Crystals of three elements: degree of spin polarisation near the Fermi level and density of states near the Fermi level

This table collects calculated degree of spin polarisation near the Fermi level and density of states near the Fermi level for 16 crystals of three elements. The calculations were carried out in CP2K 2026.2 with PBEsol. Prior to the calculations reported here, each structure was relaxed with PBE.

| crystal | structure | degree of spin polarisation (%) | DOS within 0.2 eV of the Fermi level (states/eV per atom) |
|---|---|---|---|
| CaVO3 | cubic perovskite | 15.1 | 0.311 |
| VSnH3 | Cmcm | 40.0 | 0.351 |
| CrMoN2 | R-3m | 40.0 | 0.556 |
| LaCrGe3 | P6_3/mmc | 31.1 | 0.395 |
| AlNi6Ru | P4/mmm | 23.6 | 1.038 |
| CrCoSi2 | P2_1 | 12.5 | 0.788 |
| FePbO2 | P4/mmm | 73.9 | 0.527 |
| V3C2F | P-4m2 | 16.5 | 0.846 |
| Al2Co2Pt | I4/mmm | 61.4 | 0.829 |
| VWN2 | P4/mmm | 19.7 | 0.729 |
| CoCuPt2 | P-6m2 | 61.0 | 1.007 |
| Co2AgSn | Heusler | 65.8 | 1.390 |
| LaTiO3 | P3m1 | 96.1 | 0.470 |
| CoCuPt | I4mm | 61.1 | 0.875 |
| ZrHf2V | Imm2 | 34.2 | 1.361 |
| CoCuRu2 | P-6m2 | 15.4 | 0.932 |

The degree of spin polarisation near the Fermi level ranges from 12.5 % for CrCoSi2 up to 96.1 % for LaTiO3. I could not find a clear connection between the degree of spin polarisation near the Fermi level and the density of states near the Fermi level in these results. CaVO3 (degree of spin polarisation near the Fermi level 15.1 %) and CoCuRu2 (degree of spin polarisation near the Fermi level 15.4 %) are nearly identical in degree of spin polarisation near the Fermi level but not in density of states near the Fermi level, which is 0.311 states/eV per atom and 0.932 states/eV per atom respectively.